### Films that contain silicon compared by density of states near the Fermi level and work function

For this comparison I took 10 films that contain silicon and calculated their density of states near the Fermi level and work function with PBEsol, using VASP.

| crystal | crystal structure | film | DOS within 0.2 eV of the Fermi level (states/eV per atom) | work function (eV) |
|---|---|---|---|---|
| Si2GeC(11-20) | P3m1 | 3.5 Å | 0.181 | 4.6 |
| LaSi(001) | – | 12 Å, La at the surface | 0.940 | 3.2 |
| Co3RuSi4(001) | – | 9 Å, Ru at the surface | 0.506 | 4.5 |
| VWSi4(0001) | – | 8 Å, W at the surface | 0.565 | 4.4 |
| Ti3AlSi2(100) | – | 10 Å, Al at the surface | 0.683 | 3.4 |
| Si2C(110) | Imma | 7.6 Å | 0.203 | 4.6 |
| Hf2TiTaSi4(100) | – | 7 Å, Ta at the surface | 0.623 | 4.0 |
| Cu3Si(100) | I4/mmm | 5.4 Å | 0.417 | 4.8 |
| Pt4Si3Ge(100) | – | 11 Å, Ge at the surface | 0.315 | 4.8 |
| Ti2Co2NiSi4(11-20) | P3m1 | 3.7 Å | 0.667 | 3.8 |

The 3 crystals that contain titanium have a mean work function of 3.7 eV, the others one of 4.4 eV. Crystals with a larger work function mostly turn out to have a lower density of states near the Fermi level. Cu3Si(100) and Si2GeC(11-20) break the pattern. With 4.8 eV, Cu3Si(100) has the larger work function (against 4.6 eV for Si2GeC(11-20)), while its density of states near the Fermi level of 0.417 states/eV per atom is higher than the 0.181 states/eV per atom of Si2GeC(11-20).